In this exercise we look at 10 crystals that contain nitrogen. For each one, the density, band gap and volume per atom were calculated with r2SCAN, using the unnamed plane-wave code.

| crystal | structure | density (g/cm³) | band gap (eV) | volume per atom (Å³) |
|---|---|---|---|---|
| Hf2NbMoN4 | I-4m2 | 11.3 | 0.00 | 11.033 |
| AlMo4SiN2 | P-6m2 | 7.8 | 0.00 | 12.479 |
| Nb4CN2 | I-4m2 | 8.0 | 0.00 | 12.136 |
| ZrHf3N4 | P4/mmm | 12.1 | 0.00 | 11.704 |
| ZrTa2N3 | P-62m | 11.6 | 0.00 | 11.773 |
| MgSn3C4N8 | R-3m | 3.8 | 0.87 | 14.707 |
| YSc5In2N8 | R3m | 5.6 | 1.01 | 12.088 |
| Ge3Sn3N8 | R3 | 6.2 | 1.03 | 13.114 |
| ScInN2 | Pmmn | 6.5 | 2.18 | 12.003 |
| LiSiNO | Pca2_1 | 2.8 | 6.17 | 9.767 |

Here the two properties run against each other: where the band gap is larger, the density is usually lower. A departure from this is found for ScInN2 and MgSn3C4N8. Although the band gap of ScInN2 is larger (2.18 eV versus 0.87 eV), its density is higher (6.5 g/cm³ versus 3.8 g/cm³).

These calculations say nothing about whether each crystal can be made, and a few exist only on paper.